## Calculated maximum atomic spin moment and band gap on the k-point mesh of crystals of space group Cc that contain oxygen

The table below lists the maximum atomic spin moment and band gap on the k-point mesh of 10 crystals of space group Cc that contain oxygen, as calculated with r2SCAN in VASP 6.6.1. The crystal structures used in these calculations had previously been relaxed with PBE+U. Gaps under 0.1 eV are given as zero. Mean atomic masses are fixed by the chemical formula and therefore require no calculation.

| crystal | max. spin moment of an atom (μB) | mean atomic mass (u) | gap on the k-point mesh (eV) |
|---|---|---|---|
| V3Pb2O9 | 1.0 | 51 | 0.8 |
| BaSrV3O9 | 1.0 | 37 | 0.8 |
| Ba2VOF6 | 1.0 | 46 | 0.9 |
| V3Ag2SnO8 | 1.8 | 44 | 0.5 |
| Sr2MnOF6 | 2.8 | 36 | 1.1 |
| Li2NbCr3O8 | 2.9 | 28 | 1.8 |
| Cs2FeP2O7 | 3.6 | 41 | 1.5 |
| Na2Mn2B2O7 | 3.7 | 22 | 0.7 |
| Na3MnAgO3 | 4.3 | 35 | 0.4 |
| MnAl2Fe2O7 | 4.5 | 28 | 1.2 |

A larger maximum atomic spin moment is usually accompanied by a lower mean atomic mass in this table. Not every crystal fits. V3Ag2SnO8 has a larger maximum atomic spin moment than BaSrV3O9 (1.8 μB against 1.0 μB), but a higher mean atomic mass (44 u against 37 u). The 4 crystals that contain vanadium have a mean maximum atomic spin moment of 1.2 μB, compared with 3.6 μB for the others.